### Crystals of four elements: calculated band gap and Young's modulus

For 17 crystals of four elements, the band gap and Young's modulus were calculated with PBEsol using the unnamed code and are given below.

| crystal | structure | band gap (eV) | Young's modulus (GPa) |
|---|---|---|---|
| Hf2TaNbC4 | P4/mmm | 0.00 | 521.02 |
| SiGeSnN4 | Cm | 1.10 | 382.26 |
| Lu2AlGaB8 | Amm2 | 0.00 | 313.45 |
| SiGeSn2O8 | P-1 | 1.56 | 298.43 |
| TiAl2W3C2 | P-6m2 | 0.00 | 294.80 |
| LiTaTeO6 | Imma | 2.32 | 201.69 |
| Sc2AlIn3N6 | Cm | 1.24 | 142.35 |
| ZrHfAsC | P3m1 | 0.00 | 132.31 |
| Al5GaAs3N3 | P3m1 | 0.00 | 117.37 |
| TaNbAg2O6 | R3 | 1.72 | 112.83 |
| ZnGaCuS3 | Cm | 0.58 | 94.50 |
| Al2Cu2TeS3 | C2 | 1.14 | 85.79 |
| BaSr2Pt3Sb3 | R32 | 0.00 | 70.16 |
| Pb6Te4SeS | Cmmm | 0.19 | 68.16 |
| CdSn2Se2S | P3m1 | 0.00 | 65.82 |
| In4GeSb2Se | I-42m | 0.00 | 51.77 |
| RbAuIBr2 | P-1 | 0.21 | 13.49 |

The highest Young's modulus belongs to Hf2TaNbC4 (521.02 GPa). The lowest belongs to RbAuIBr2 (13.49 GPa). A plot of the band gap against the Young's modulus would show no clear trend for this set. With PBEsol, calculated band gaps tend to fall below the measured values.